Results for crystals of three elements: density and volume per atom

The density and volume per atom of 7 crystals of three elements are listed below. They were computed with VASP, using PBEsol.

```
crystal	density (g/cm³)	volume per atom (Å³)
GaIn6As7 (R3)	5.6	27.4
Mn2NCl (Cm)	4.9	13.4
Al3InAs4 (Cc)	4.3	24.1
HgSnSe (P4/nmm)	8.5	26.0
Sn3Se2S (Cmmm)	5.9	25.6
ScAgO3 (cubic perovskite)	5.5	12.2
AlB2N3 (Cc)	2.8	8.9
```

- The density of HgSnSe is 8.5 g/cm³, the highest in the table. The density of AlB2N3 is 2.8 g/cm³, the lowest.
- In most cases, a larger volume per atom goes with a higher density.
- Compare Al3InAs4 with ScAgO3. The volume per atom is larger for Al3InAs4 (24.1 Å³) than for ScAgO3 (12.2 Å³). Still, the density of Al3InAs4 is lower, at 4.3 g/cm³ against 5.5 g/cm³.
- To obtain the density in g/cm³, the mean atomic mass in u is divided by the volume per atom in Å³. The result is then multiplied by 1.6605.
- Compare HgSnSe with Sn3Se2S. Their values of volume per atom are close, at 26.0 Å³ and 25.6 Å³. Their values of density are not: 8.5 g/cm³ and 5.9 g/cm³.